Here the calculated formation energy, density and mean nearest-neighbour distance are shown for 6 crystals of space group P6_3/m that contain nitrogen. The values come from PBEsol calculations carried out in Quantum ESPRESSO. The mean atomic mass follows from the formula of each crystal, so it is known before any calculation is run.

```
crystal  formation energy (eV/atom)  density (g/cm³)  mean nearest-neighbour distance (Å)  mean atomic mass (u)
Si3N4                         -1.26              3.2                               1.7365                    20
Sr3CrN3                       -0.96              4.5                               2.1105                    51
Sr3AlN3                       -0.92              4.2                               2.1393                    47
SiN2O7                        -0.43              2.9                               1.4026                    17
Ge3N4                         -0.19              5.2                               1.8368                    39
Sn3N4                          0.21              5.9                               2.0296                    59
```

Across most of the table, the crystals with a larger mean nearest-neighbour distance are also the ones with a higher mean atomic mass. Sn3N4 and Sr3AlN3 are one counterexample. The mean nearest-neighbour distance of Sr3AlN3 (2.1393 Å) is larger than that of Sn3N4 (2.0296 Å), but the mean atomic mass of Sr3AlN3 (47 u) is lower than that of Sn3N4 (59 u).

In the series Si3N4 1.7365 Å, Ge3N4 1.8368 Å, Sn3N4 2.0296 Å, only one element changes, moving down a group of the periodic table, and the mean nearest-neighbour distance rises at each step. Of the crystals in the table, Sr3AlN3 has the largest mean nearest-neighbour distance, at 2.1393 Å, and SiN2O7 has the smallest, at 1.4026 Å.